# Films with (010) faces, calculated surface energy and mean nearest-neighbour distance

This table holds calculated surface energy and mean nearest-neighbour distance for 17 films with (010) faces. The method is EAM, and the program is LAMMPS 22 Jul 2025.

```
crystal        crystal structure    film  surface energy (J/m²)  mean nearest-neighbour distance (Å)
ZrTa(010)                   Cmmm   9.5 Å                    1.6                               2.9010
Al3Ag(010)                  R-3m   4.3 Å                    1.1                               2.7600
TiW(010)                    Cmmm   6.8 Å                    1.9                               2.7551
TaMo(010)                   Cmmm  14.0 Å                    2.2                               2.7545
TiW5(010)                   Cmmm   6.7 Å                    2.7                               2.7434
AgAu3(010)                  C2/m   7.2 Å                    1.1                               2.7312
TiMo4(010)                  Fmmm   9.0 Å                    2.0                               2.7266
TaWMo(010)                  Amm2   4.5 Å                    2.2                               2.7210
W2Mo(010)                   Fmmm   8.9 Å                    2.4                               2.7149
WMo4(010)                   Fmmm   8.8 Å                    2.2                               2.7094
ReW3(010)                   Immm   8.9 Å                    2.3                               2.6668
ZrNi(010)                   Cmcm   9.9 Å                    2.0                               2.6256
Al3Cu(010)                  C2/m   6.9 Å                    1.2                               2.6108
Cu3AgPt2(010)               Amm2   3.7 Å                    1.9                               2.5951
AlCu3(010)                P2_1/m   6.7 Å                    1.5                               2.5228
Fe2CoNi(010)                  Cm   7.5 Å                    1.9                               2.4603
FeCo(010)                   Cmmm  10.0 Å                    1.8                               2.4349
```

In this table, surface energy and mean nearest-neighbour distance show no clear relation.